Calculations with RPBE in PySCF gave the band gaps of 11 crystals that contain zirconium, which are listed in the table. The crystal structures had been relaxed with PBEsol before these calculations. Unlike the other columns, the mean atomic mass came from the formula rather than from the calculations.

```json
[
  {"crystal": "ZrMoN2 (P4/mmm)", "band gap (eV)": 0.000, "mean atomic mass (u)": 53.80},
  {"crystal": "ZrN (rock salt)", "band gap (eV)": 0.000, "mean atomic mass (u)": 52.62},
  {"crystal": "ZrHfN2 (P4/mmm)", "band gap (eV)": 0.000, "mean atomic mass (u)": 74.43},
  {"crystal": "ZrO (rock salt)", "band gap (eV)": 0.000, "mean atomic mass (u)": 53.61},
  {"crystal": "ZrS2 (fluorite)", "band gap (eV)": 0.000, "mean atomic mass (u)": 51.78},
  {"crystal": "ZrS2 (P4_2/nmc)", "band gap (eV)": 0.823, "mean atomic mass (u)": 51.78},
  {"crystal": "ZrTiSn2O6 (P4/mmm)", "band gap (eV)": 1.199, "mean atomic mass (u)": 47.25},
  {"crystal": "ZrTiGe2O6 (P4mm)", "band gap (eV)": 1.635, "mean atomic mass (u)": 38.03},
  {"crystal": "ZrHfSn2O6 (P4/mmm)", "band gap (eV)": 1.768, "mean atomic mass (u)": 60.31},
  {"crystal": "ZrSn3C4 (P-43m)", "band gap (eV)": 1.788, "mean atomic mass (u)": 61.92},
  {"crystal": "ZrTiSn2O6 (R3m)", "band gap (eV)": 2.095, "mean atomic mass (u)": 47.25}
]
```

For the 4 entries that contain tin, the mean band gap came to 1.713 eV. For the others it came to 0.351 eV. Across the entries, the band gap and the mean atomic mass varied without a clear pattern between them.